We ran PBEsol calculations in GPAW 26.7.0 for 14 crystals that contain lithium. The table gives the resulting minimum optical phonon frequency, density of states near the Fermi level, maximum zone-centre phonon frequency without LO shift and density for each of them.

| crystal | min. optical phonon at Γ (cm⁻¹) | DOS within 0.2 eV of the Fermi level (states/eV per atom) | max. phonon at Γ, no LO shift (cm⁻¹) | density (g/cm³) |
|---|---|---|---|---|
| Li2TiAl (Heusler) | 238 | 0.581 | 473 | 2.52 |
| LiYAgP2 (Pmmm) | 79 | 0.390 | 460 | 5.27 |
| Li3Pt (Fm-3m) | 203 | 0.312 | 412 | 6.48 |
| LiSc2Rh (Heusler) | 152 | 0.631 | 402 | 4.85 |
| LiGaAgPt (F-43m) | 134 | 0.322 | 360 | 10.63 |
| Li2CdAg (F-43m) | 125 | 0.363 | 357 | 5.76 |
| Li3Cd (Fm-3m) | 181 | 0.444 | 354 | 3.10 |
| Li2AgSn (F-43m) | 127 | 0.260 | 346 | 5.84 |
| Li2CdGe (Heusler) | 92 | 0.328 | 340 | 5.14 |
| Li2InCd (F-43m) | 124 | 0.251 | 324 | 5.45 |
| CaLiAlAg (F-43m) | 112 | 0.557 | 314 | 3.90 |
| CaLi2 (I4/mmm) | 176 | 0.797 | 301 | 1.10 |
| Li2InPb (Heusler) | 71 | 0.331 | 279 | 6.93 |
| LiAu2 (P6/mmm) | −35 | 0.262 | 210 | 12.82 |

LiAu2 has the highest density of all entries (12.82 g/cm³), while CaLi2 has the lowest (1.10 g/cm³). The density of states near the Fermi level and the density tend to move in opposite directions: where the density of states near the Fermi level is higher, the density is usually lower. An exception: LiGaAgPt has a density of states near the Fermi level of 0.322 states/eV per atom and Li2InCd one of 0.251 states/eV per atom, so the density of states near the Fermi level of LiGaAgPt is higher. Even so, the density of LiGaAgPt (10.63 g/cm³) is higher than that of Li2InCd (5.45 g/cm³). Compare LiGaAgPt and Li2CdGe: with a density of states near the Fermi level of 0.322 states/eV per atom and 0.328 states/eV per atom, they are very close, yet the density is 10.63 g/cm³ for one and 5.14 g/cm³ for the other.

In this table, imaginary phonon frequencies are listed as negative values. If you see one, the structure is not stable in the form it was computed in.